Calculated values for crystals that contain lithium, minimum optical phonon frequency, formation energy, band gap and density

For 6 crystals that contain lithium we calculated the minimum optical phonon frequency, formation energy, band gap and density with PBE+D4, using VASP. The results are collected in the table below.

| crystal | structure | min. optical phonon at Γ (cm⁻¹) | formation energy (eV/atom) | band gap (eV) | density (g/cm³) |
|---|---|---|---|---|---|
| Li2CuSb | Heusler | 60.9 | -0.2592 | 0.000 | 5.405 |
| Li2AgSb | Heusler | 71.4 | -0.4006 | 0.000 | 5.961 |
| NaLi2Sb | Heusler | 144.6 | -0.5547 | 0.698 | 3.398 |
| CsLi2Sb | Heusler | 67.8 | -0.2981 | 0.711 | 4.047 |
| RbLi2Sb | Heusler | 92.5 | -0.3759 | 1.161 | 3.691 |
| Li2MgO2 | P-3m1 | 298.3 | -2.2642 | 4.998 | 2.726 |

The table shows an inverse tendency between density and minimum optical phonon frequency. A higher density mostly comes with a lower minimum optical phonon frequency. When Li2AgSb and Li2CuSb are compared, the tendency is reversed: Li2AgSb has the higher density, 5.961 g/cm³ against 5.405 g/cm³, yet its minimum optical phonon frequency is higher, 71.4 cm⁻¹ against 60.9 cm⁻¹. The highest density in the table belongs to Li2AgSb, and the lowest density belongs to Li2MgO2.